**Crystals of space group Cmmm: mean nearest-neighbour distance, minimum optical phonon frequency, maximum zone-centre phonon frequency without LO shift and formation energy**

Here we compare 7 crystals of space group Cmmm by their mean nearest-neighbour distance, minimum optical phonon frequency, maximum zone-centre phonon frequency without LO shift and formation energy. All values come from calculations with SevenNet-l3i5 in SevenNet.

```
crystal   mean nearest-neighbour distance (Å)  min. optical phonon at Γ (cm⁻¹)  max. phonon at Γ, no LO shift (cm⁻¹)  formation energy (eV/atom)
ZrHfO4                                  2.104                              109                                   759                      -3.412
ZrTi2C                                  2.147                              110                                   678                      -0.519
Al2Co                                   2.486                              -96                                   470                      -0.400
CoCu                                    2.513                              114                                   274                       0.113
Co3PtSi8                                2.314                               61                                   373                      -0.490
Ca3ZnF8                                 2.159                               52                                   443                      -3.528
La2CdCu2                                2.852                               54                                   165                      -0.285
```

Crystals with a larger mean nearest-neighbour distance mostly have a higher formation energy as well. Compare Ca3ZnF8 with ZrHfO4: the mean nearest-neighbour distance is 2.159 Å for Ca3ZnF8 and 2.104 Å for ZrHfO4, while the formation energy is -3.528 eV/atom and -3.412 eV/atom. So the crystal with the larger mean nearest-neighbour distance here has the lower formation energy. In this table, a negative phonon frequency stands for an imaginary frequency. An imaginary frequency means that the structure is not stable in this form.